Table: elastic constant C12, elastic constant C33 and shear modulus of crystals that contain lead

Runs in MACE 0.3.16 with MACE-MPA-0+D3(BJ) gave the elastic constant C12, elastic constant C33 and shear modulus of the 10 crystals that contain lead listed in the table.

| crystal | structure | C12 (GPa) | C33 (GPa) | shear modulus (GPa) |
|---|---|---|---|---|
| Cd2PbI6 | R3m | 13.46 | 20.13 | 7.9 |
| CsRbPb2Br6 | P4/mmm | 7.93 | 48.69 | 8.0 |
| CsRbPb2Cl6 | P4/mmm | 9.84 | 51.10 | 9.6 |
| CdPbSeS | R3m | 45.37 | 90.56 | 23.8 |
| Mg2Pb3SeS4 | R3m | 38.80 | 101.47 | 29.1 |
| CaPbO3 | R-3 | 116.36 | 134.04 | 45.9 |
| TiPbSeO2 | P4/mmm | 118.40 | 176.30 | 54.8 |
| LaTaPb2O6 | R-3 | 101.51 | 179.34 | 35.7 |
| Si3Pb3N8 | P-6 | 69.72 | 206.42 | 32.0 |
| Si5PbN8 | R-3m | 133.75 | 485.24 | 178.0 |

A higher shear modulus tended to go with a higher elastic constant C12 in this table. One case ran the other way: CsRbPb2Br6, with the higher shear modulus (8.0 GPa against 7.9 GPa for Cd2PbI6), had an elastic constant C12 of 7.93 GPa, lower than the 13.46 GPa of Cd2PbI6. The shear modulus ranged from 7.9 GPa for Cd2PbI6 up to 178.0 GPa for Si5PbN8.